## Notes on maximum atomic spin moment and gap between filled and empty levels in point defects in crystals that contain zirconium

Table of maximum atomic spin moment and gap between filled and empty levels, calculated with LDA in GPAW, covering 8 point defects in crystals that contain zirconium. Before these runs the structures were relaxed with a different method, r2SCAN.

```
crystal,crystal structure,defect,max. spin moment of an atom (μB),gap between filled and empty levels (eV)
ZrO2,P4_2/nmc,"W-doped, cell of 24 atoms",1.3,0.43
ZrTiPb2O6,Pmm2,16.7% F,0.7,0.00
Zr3HfO8,Pmm2,12.5% N,0.3,0.54
MgZrTiO5,Amm2,10% N,0.3,0.10
Zr2HfTiO8,Cmmm,"P-doped, cell of 24 atoms",0.3,0.19
Sr2ZrTiO6,I4/m,16.7% N,0.3,0.00
ZrHfGe2O8,I-4,"F interstitial, cell of 25 atoms",0.2,0.30
ZrPtSe2S2,–,"8.33% I, sheet",0.1,0.07
```

The gap between filled and empty levels does not follow the maximum atomic spin moment in any obvious way across these crystals. Taking only the 4 crystals that contain titanium gives a mean gap between filled and empty levels of 0.07 eV. All other entries give 0.34 eV.